### Calculated values of minimum direct gaps for crystals of space group Imma

Calculations with LDA in GPAW were carried out for 12 crystals of space group Imma. The resulting minimum direct gaps are summarized in the table. The geometries used here had been obtained beforehand by relaxation with PBEsol. Unlike the other quantities, the mean atomic mass was not calculated but derived from the formula.

| crystal | minimum direct gap (eV) | mean atomic mass (u) |
|---|---|---|
| MgAl2O4 | 4.704 | 20 |
| MgAlGaO4 | 3.982 | 26 |
| MgScGaO4 | 3.293 | 29 |
| ZnAlGaO4 | 3.197 | 32 |
| ScZnGaO4 | 2.669 | 35 |
| MgGa2O4 | 2.625 | 33 |
| CdTiO3 | 1.891 | 42 |
| InGaZnO4 | 1.580 | 45 |
| MgIn2O4 | 1.350 | 45 |
| MgZnSnO4 | 0.893 | 39 |
| Si2Ge | 0.857 | 43 |
| ZnCoSiO4 | 0.335 | 31 |

The minimum direct gap is largest for MgAl2O4 (4.704 eV) and smallest for ZnCoSiO4 (0.335 eV). In most cases, the mean atomic mass is lower where the minimum direct gap is larger. An exception to this tendency is provided by CdTiO3 and ZnCoSiO4: CdTiO3 has the larger minimum direct gap of the two (1.891 eV against 0.335 eV), yet its mean atomic mass (42 u) is higher than that of ZnCoSiO4 (31 u). A steady decline in the minimum direct gap is observed when a single element is replaced by its heavier group homologues (MgAl2O4 4.704 eV, MgGa2O4 2.625 eV, MgIn2O4 1.350 eV).